We used Quantum ESPRESSO 7.5 with LDA to calculate the degree of spin polarisation near the Fermi level and maximum atomic spin moment of 14 crystals that contain cobalt. The table shows the values. The structures used here had been relaxed with PBE. The column for mean atomic mass is derived from the formula alone.

```json
[
  {"crystal": "CoCuC2 (Amm2)", "mean atomic mass (u)": 36.63, "degree of spin polarisation (%)": 30.43, "max. spin moment of an atom (μB)": 0.70},
  {"crystal": "Co2PtRh (R-3m)", "mean atomic mass (u)": 103.96, "degree of spin polarisation (%)": 49.59, "max. spin moment of an atom (μB)": 1.95},
  {"crystal": "FeCoPd (P3m1)", "mean atomic mass (u)": 73.73, "degree of spin polarisation (%)": 73.48, "max. spin moment of an atom (μB)": 2.74},
  {"crystal": "Co5Ir (Amm2)", "mean atomic mass (u)": 81.15, "degree of spin polarisation (%)": 25.81, "max. spin moment of an atom (μB)": 1.81},
  {"crystal": "FeCo (R-3m)", "mean atomic mass (u)": 57.39, "degree of spin polarisation (%)": 64.05, "max. spin moment of an atom (μB)": 2.49},
  {"crystal": "CoCu5Ag2 (P3m1)", "mean atomic mass (u)": 74.05, "degree of spin polarisation (%)": 42.51, "max. spin moment of an atom (μB)": 1.76},
  {"crystal": "Fe2CoAu (Pmmm)", "mean atomic mass (u)": 91.90, "degree of spin polarisation (%)": 55.87, "max. spin moment of an atom (μB)": 2.62},
  {"crystal": "Co2NiPd (Pmmm)", "mean atomic mass (u)": 70.74, "degree of spin polarisation (%)": 77.02, "max. spin moment of an atom (μB)": 1.86},
  {"crystal": "Mg2Co (CdI2 type)", "mean atomic mass (u)": 35.85, "degree of spin polarisation (%)": 61.06, "max. spin moment of an atom (μB)": 1.29},
  {"crystal": "Mn2CoPd (P4/mmm)", "mean atomic mass (u)": 68.81, "degree of spin polarisation (%)": 44.20, "max. spin moment of an atom (μB)": 3.37},
  {"crystal": "Co2Ni3O5 (R-3m)", "mean atomic mass (u)": 37.39, "degree of spin polarisation (%)": 36.81, "max. spin moment of an atom (μB)": 2.30},
  {"crystal": "Co2Cu3O5 (R-3m)", "mean atomic mass (u)": 38.85, "degree of spin polarisation (%)": 44.84, "max. spin moment of an atom (μB)": 2.23},
  {"crystal": "FeCoB2 (Pmn2_1)", "mean atomic mass (u)": 34.10, "degree of spin polarisation (%)": 66.69, "max. spin moment of an atom (μB)": 1.12},
  {"crystal": "Sr2CoIrO6 (I4/m)", "mean atomic mass (u)": 52.24, "degree of spin polarisation (%)": 44.77, "max. spin moment of an atom (μB)": 2.70}
]
```

Of all entries, Co2NiPd has the highest degree of spin polarisation near the Fermi level (77.02 %). Co5Ir has the lowest (25.81 %). No clear relation between the degree of spin polarisation near the Fermi level and the maximum atomic spin moment is apparent in these data.